**Films with (001) faces and their mean nearest-neighbour distance, work function, surface energy and density of states near the Fermi level**

Calculations with GPAW 26.7.0 at the PBEsol level have now been completed for 19 films with (001) faces, and the table gives their mean nearest-neighbour distance, work function, surface energy and density of states near the Fermi level.

| crystal | crystal structure | film | mean nearest-neighbour distance (Å) | work function (eV) | surface energy (J/m²) | DOS within 0.2 eV of the Fermi level (states/eV per atom) |
|---|---|---|---|---|---|---|
| Ba2IrO4(001) | I4/mmm | 6.6 Å | 2.2291 | 2.01 | 0.5 | 0.5 |
| Zr2TiN3(001) | Immm | 14.1 Å | 2.1541 | 2.92 | 2.9 | 0.5 |
| Li(001) | fcc | 19.4 Å | 3.0479 | 3.13 | 0.5 | 0.5 |
| Nb(001) | bcc | 19.6 Å | 2.7893 | 3.69 | 2.6 | 1.3 |
| Zr2Ag(001) | I4/mmm | 11.9 Å | 2.9590 | 3.85 | 2.5 | 1.4 |
| Ti2Zn(001) | I4/mmm | 5.4 Å | 2.6881 | 4.10 | 2.7 | 2.6 |
| AlCo(001) | P2_13 | 4.5 Å | 2.3395 | 4.18 | 2.2 | 0.7 |
| ZrSi2(001) | Cmcm | 5.5 Å | 2.5279 | 4.34 | 1.9 | 0.5 |
| TaNb2Al9(001) | Immm | 5.7 Å | 2.6976 | 4.46 | 2.2 | 0.7 |
| RhSn(001) | P2_13 | 7.7 Å | 2.6368 | 4.51 | 1.2 | 0.6 |
| ScP(001) | rock salt | 15.8 Å | 2.5999 | 4.53 | 0.9 | 0.1 |
| NiSi(001) | P2_13 | 8.9 Å | 2.3127 | 4.79 | 1.1 | 0.3 |
| CrB(001) | Cmcm | 8.7 Å | 1.9357 | 4.82 | 4.3 | 0.8 |
| BeAu(001) | P2_13 | 4.7 Å | 2.3331 | 4.85 | 1.2 | 0.4 |
| VO2(001) | P4_2/mnm | 5.6 Å | 1.7758 | 4.85 | 1.2 | 0.5 |
| Co(001) | fcc | 5.2 Å | 2.4345 | 4.88 | 3.0 | 1.5 |
| Fe(001) | fcc | 10.2 Å | 2.3960 | 4.91 | 3.1 | 1.3 |
| Ti2FeS4(001) | C2/m | 15.2 Å | 2.2795 | 5.04 | 1.7 | 0.5 |
| Ir(001) | fcc | 9.6 Å | 2.6472 | 5.69 | 3.3 | 1.0 |

Looking across the table, density of states near the Fermi level and surface energy tend to rise together, although the trend is not strict. The trend does not hold for Ti2Zn(001) and CrB(001). Although Ti2Zn(001) has the higher density of states near the Fermi level (2.6 states/eV per atom against 0.8 states/eV per atom), its surface energy is lower: 2.7 J/m² against 4.3 J/m². AlCo(001) and Zr2TiN3(001) also go against the tendency. Although the density of states near the Fermi level of AlCo(001) is higher (0.7 states/eV per atom against 0.5 states/eV per atom), its surface energy of 2.2 J/m² is lower than the 2.9 J/m² found for Zr2TiN3(001).